Below you'll find band gaps of 18 crystals that contain chlorine, as calculated with LDA in PySCF. For the structures themselves, a prior relaxation with PBEsol was used. Keep in mind that the mean atomic mass is simply worked out from the formula.

| crystal | structure | band gap (eV) | mean atomic mass (u) |
|---|---|---|---|
| LiCl | rock salt | 6.14 | 21.2 |
| Ca2PCl | R-3m | 1.39 | 36.6 |
| K2SnCl6 | P4/mnc | 2.40 | 45.5 |
| K2PdCl4 | P4/mmm | 1.30 | 46.6 |
| K4TaInCl12 | R-3m | 1.88 | 48.8 |
| LaCl3 | P6_3/m | 4.34 | 61.3 |
| Cs2AgAsCl6 | Fm-3m | 0.92 | 66.1 |
| BaCl2 | Pnma | 5.12 | 69.4 |
| Cs2AuPCl6 | P4/mmm | 0.00 | 70.6 |
| Cs2LaAgCl6 | Fm-3m | 3.31 | 72.5 |
| Cs2AgBiCl6 | I4/mmm | 1.36 | 79.5 |
| Cs2AgBiCl6 | P4/mmm | 0.00 | 79.5 |
| Ba2NCl | R-3m | 1.04 | 81.0 |
| Ba2PCl | R-3m | 1.23 | 85.3 |
| Cs2SnPbBr3Cl3 | Pmmm | 0.90 | 93.8 |
| Ba2AsCl | R-3m | 1.14 | 96.3 |
| Ba2SbCl | R-3m | 0.83 | 108.0 |
| La3In4Cl | I4/mcm | 0.00 | 113.9 |

With only one element changing down its group, Ba2NCl 1.04 eV, Ba2PCl 1.23 eV, Ba2AsCl 1.14 eV, Ba2SbCl 0.83 eV, the band gap shows no single direction. By and large, the mean atomic mass is lower for crystals whose band gap is larger. Against the tendency, Ba2AsCl and Cs2AuPCl6 stand the other way round in mean atomic mass: Ba2AsCl has the larger band gap (1.14 eV vs. 0.00 eV), but a mean atomic mass of 96.3 u, which is higher than 70.6 u.

Calculations like these do not show whether all of these crystals can actually be made, and some exist only on paper.